For 10 crystals of two elements, the Fermi velocity and density of states near the Fermi level given below were obtained from PBEsol calculations carried out in GPAW. The calculations were performed on structures relaxed beforehand with PBE. The mean atomic mass is included for reference. It is derived from the formula rather than from the calculations.

```json
[
  {"crystal": "SiGe (NiAs type)", "mean atomic mass (u)": 50, "mean Fermi velocity (×10⁵ m/s)": 11.28, "DOS within 0.2 eV of the Fermi level (states/eV per atom)": 0.37},
  {"crystal": "CuAu (WC type)", "mean atomic mass (u)": 130, "mean Fermi velocity (×10⁵ m/s)": 11.02, "DOS within 0.2 eV of the Fermi level (states/eV per atom)": 0.31},
  {"crystal": "TaMo2 (I4/mmm)", "mean atomic mass (u)": 124, "mean Fermi velocity (×10⁵ m/s)": 7.87, "DOS within 0.2 eV of the Fermi level (states/eV per atom)": 0.43},
  {"crystal": "CaSi2 (CdI2 type)", "mean atomic mass (u)": 32, "mean Fermi velocity (×10⁵ m/s)": 6.42, "DOS within 0.2 eV of the Fermi level (states/eV per atom)": 0.19},
  {"crystal": "TaC (P6_3/mmc)", "mean atomic mass (u)": 96, "mean Fermi velocity (×10⁵ m/s)": 6.22, "DOS within 0.2 eV of the Fermi level (states/eV per atom)": 0.43},
  {"crystal": "MoC (WC type)", "mean atomic mass (u)": 54, "mean Fermi velocity (×10⁵ m/s)": 5.50, "DOS within 0.2 eV of the Fermi level (states/eV per atom)": 0.22},
  {"crystal": "TiAl3 (Imm2)", "mean atomic mass (u)": 32, "mean Fermi velocity (×10⁵ m/s)": 4.93, "DOS within 0.2 eV of the Fermi level (states/eV per atom)": 0.46},
  {"crystal": "PdSe (NiAs type)", "mean atomic mass (u)": 93, "mean Fermi velocity (×10⁵ m/s)": 4.44, "DOS within 0.2 eV of the Fermi level (states/eV per atom)": 0.49},
  {"crystal": "CoCu2 (P-3m1)", "mean atomic mass (u)": 62, "mean Fermi velocity (×10⁵ m/s)": 3.92, "DOS within 0.2 eV of the Fermi level (states/eV per atom)": 0.80},
  {"crystal": "FeCo (CsCl type)", "mean atomic mass (u)": 57, "mean Fermi velocity (×10⁵ m/s)": 3.84, "DOS within 0.2 eV of the Fermi level (states/eV per atom)": 0.83}
]
```

The density of states near the Fermi level ranges from 0.19 states/eV per atom for CaSi2 to 0.83 states/eV per atom for FeCo. Density of states near the Fermi level and Fermi velocity are negatively correlated in this set: crystals whose density of states near the Fermi level is higher mostly have a lower Fermi velocity. One exception concerns SiGe and CaSi2. The density of states near the Fermi level is higher for SiGe (0.37 states/eV per atom) than for CaSi2 (0.19 states/eV per atom), whereas the Fermi velocity is higher for SiGe (11.28 ×10⁵ m/s) than for CaSi2 (6.42 ×10⁵ m/s).